**Crystals of space group P6_3/mmc that contain arsenic: formation energy, band gap and bulk modulus**

The table lists the formation energy, band gap and bulk modulus of 8 crystals of space group P6_3/mmc that contain arsenic, calculated with PBE in VASP 6.6.1.

```
crystal   formation energy (eV/atom)  band gap (eV)  bulk modulus (GPa)
LiBeAs                         -0.45           1.33                49.2
NaBeAs                         -0.39           1.30                44.7
Li3As                          -0.72           0.64                35.2
NaMgAs                         -0.52           0.43                26.5
LaAs                           -1.35           0.17                50.3
SrIn2As2                       -0.62           0.00                43.5
NaCuAs                         -0.22           0.00                40.6
TiAs                           -0.92           0.00               118.7
```

In this table, band gap and formation energy show no clear relation.